In the table below, 8 films that contain oxygen are listed together with their mean nearest-neighbour distance, work function and density of states near the Fermi level, which were calculated with r2SCAN using the unnamed code.

| crystal | crystal structure | film | mean nearest-neighbour distance (Å) | work function (eV) | DOS within 0.2 eV of the Fermi level (states/eV per atom) |
|---|---|---|---|---|---|
| Y2BiO2(100) | I4/mmm | 7.8 Å | 2.36 | 3.295 | 0.22 |
| Ba2CuO3(100) | Immm | 7.5 Å | 2.12 | 1.970 | 0.24 |
| Ca2CuO3(100) | Immm | 6.5 Å | 1.99 | 2.846 | 0.25 |
| LiTiO2(100) | I4_1/amd | 10.2 Å | 1.98 | 1.921 | 0.35 |
| TaNbVWO8(100) | Imm2 | 10.0 Å | 1.91 | 3.973 | 0.44 |
| RuO2(001) | rutile | 20.1 Å | 1.91 | 4.414 | 0.45 |
| Nb3W3S2O10(100) | – | 10 Å, S at the surface | 2.03 | 4.992 | 0.49 |
| IrWO4(001) | P2_1/c | 5.2 Å | 1.87 | 5.965 | 0.57 |

For most entries, a larger work function is accompanied by a higher density of states near the Fermi level. This does not hold for Y2BiO2(100) and LiTiO2(100). The work function of Y2BiO2(100) is larger (3.295 eV against 1.921 eV), but its density of states near the Fermi level is lower (0.22 states/eV per atom against 0.35 states/eV per atom).